Calculations with PET-OMAD-S in UPET provide the elastic constant C13, Young's modulus and lattice parameter a of 6 crystals of space group I4/mmm that contain ruthenium, which are given in the table below.

```json
[
  {"crystal": "CaRu2P2", "C13 (GPa)": 62.8, "Young's modulus (GPa)": 195.47, "a (Å)": 4.0263},
  {"crystal": "Al6Cu2Ru", "C13 (GPa)": 85.5, "Young's modulus (GPa)": 109.16, "a (Å)": 4.0592},
  {"crystal": "TaAl2Ru", "C13 (GPa)": 105.1, "Young's modulus (GPa)": 154.03, "a (Å)": 3.8406},
  {"crystal": "Ta2AgRu", "C13 (GPa)": 186.0, "Young's modulus (GPa)": 121.91, "a (Å)": 4.0374},
  {"crystal": "Ta2CuRu", "C13 (GPa)": 194.2, "Young's modulus (GPa)": 157.80, "a (Å)": 4.0148},
  {"crystal": "Ta2PtRu", "C13 (GPa)": 201.6, "Young's modulus (GPa)": 230.30, "a (Å)": 4.0450}
]
```

In this table, the Young's modulus and the lattice parameter a show no clear relation. Of the crystals listed, Al6Cu2Ru has the largest lattice parameter a, 4.0592 Å, and TaAl2Ru the smallest, 3.8406 Å.